We calculated the minimum direct gap, electron affinity and ionisation energy of 6 films that contain aluminium with MS2, using VASP 6.6.1. The values are collected below. Structure relaxation was done earlier, with PBEsol.

| crystal | crystal structure | film | minimum direct gap (eV) | electron affinity (eV) | ionisation energy (eV) |
|---|---|---|---|---|---|
| ScAlN2(10-10) | R-3m | 5.3 Å | 0.557 | 4.013 | 4.5 |
| InAlSb2(11-20) | R3m | 11.2 Å | 0.971 | 4.192 | 4.9 |
| Sc3AlInN5(110) | I4mm | 8.9 Å | 1.031 | 2.849 | 3.9 |
| AlBBiAs(11-20) | R3m | 3.9 Å | 1.521 | 3.762 | 5.2 |
| Al3In2As5(100) | Imm2 | 4.1 Å | 1.986 | 3.645 | 5.6 |
| AlBN2(11-20) | P3m1 | 8.6 Å | 2.927 | 2.269 | 5.2 |

At the two ends of the ionisation energy range are Al3In2As5(100), with 5.6 eV, and Sc3AlInN5(110), with 3.9 eV. The ionisation energy and the minimum direct gap tend to rise together: where the ionisation energy is higher, the minimum direct gap is usually larger. ScAlN2(10-10) and Sc3AlInN5(110) break the pattern. ScAlN2(10-10) has the higher ionisation energy, 4.5 eV to 3.9 eV, but its minimum direct gap is smaller, 0.557 eV to 1.031 eV.